## Crystals that contain oxygen: calculated formation energy, volume per atom and effective electron mass

This table collects calculated formation energy, volume per atom and effective electron mass for 10 crystals that contain oxygen, obtained with r2SCAN in the unnamed plane-wave code. The mean atomic mass follows from the chemical formula alone.

| crystal | mean atomic mass (u) | formation energy (eV/atom) | volume per atom (Å³) | electron mass (mₑ) |
|---|---|---|---|---|
| HfSiGe2O8 (Cmm2) | 40 | -2.453 | 9.72 | 0.37 |
| LaLu3Al4O12 (Im-3m) | 48 | -3.449 | 10.04 | 0.49 |
| Ga4SiSnO10 (Amm2) | 37 | -2.099 | 10.90 | 0.32 |
| ScNbO4 (I4_1/a) | 34 | -3.337 | 10.93 | 1.84 |
| ScNbO4 (C2/c) | 34 | -3.339 | 10.97 | 1.55 |
| KTi2AlO6 (P4/mmm) | 26 | -2.512 | 11.17 | 0.46 |
| K2La2Si3O10 (I4/mmm) | 35 | -2.928 | 11.53 | 0.47 |
| SiO2 (P6_422) | 20 | -3.011 | 13.65 | 0.52 |
| LuY2ScO6 (Cm) | 49 | -3.748 | 14.08 | 1.65 |
| Sr3TaIn3Si2O14 (P321) | 46 | -2.773 | 14.45 | 0.49 |

The formation energy tends to fall as the effective electron mass rises across the table. The tendency does not hold for ScNbO4 (I4_1/a) and LaLu3Al4O12. Although ScNbO4 (I4_1/a) has a larger effective electron mass, 1.84 mₑ against 0.49 mₑ, its formation energy of -3.337 eV/atom is higher than the -3.449 eV/atom of LaLu3Al4O12. Of all entries, ScNbO4 (I4_1/a) has the largest effective electron mass (1.84 mₑ) and Ga4SiSnO10 the smallest effective electron mass (0.32 mₑ).

The calculations say nothing about whether each crystal can actually be made. Several of them are hypothetical.